Computed lattice parameter a, lattice parameter b and band gap, crystals of space group Pm that contain oxygen

Here we list 7 crystals of space group Pm that contain oxygen together with their lattice parameter a, lattice parameter b and band gap. The values are results of revTPSS calculations that we run in VASP. Keep in mind that the calculations do not tell us which of these crystals can be made. Some of them exist only on paper.

| crystal | a (Å) | b (Å) | band gap (eV) |
|---|---|---|---|
| TiTa2WO8 | 4.8738 | 2.8850 | 0.00 |
| TiV2WO8 | 4.6728 | 2.9024 | 0.00 |
| TiIr2WO8 | 4.6672 | 3.0548 | 0.00 |
| Mg3CdO4 | 5.3134 | 3.3421 | 1.70 |
| CdCu3O4 | 5.2267 | 3.4158 | 0.00 |
| LaLu2YO6 | 5.6967 | 3.6343 | 3.57 |
| Mg2ZnCdS2O2 | 5.9208 | 3.7327 | 1.40 |

For lattice parameter b, the values run between 2.8850 Å for TiTa2WO8 and 3.7327 Å for Mg2ZnCdS2O2. In most cases, a larger lattice parameter a goes together with a larger lattice parameter b. One departure is seen for TiTa2WO8, whose lattice parameter a of 4.8738 Å is larger than the 4.6672 Å of TiIr2WO8, while its lattice parameter b of 2.8850 Å is smaller than the 3.0548 Å of TiIr2WO8. A mean lattice parameter b of 2.9474 Å holds for the 3 crystals that contain titanium, against 3.5312 Å for the remaining ones.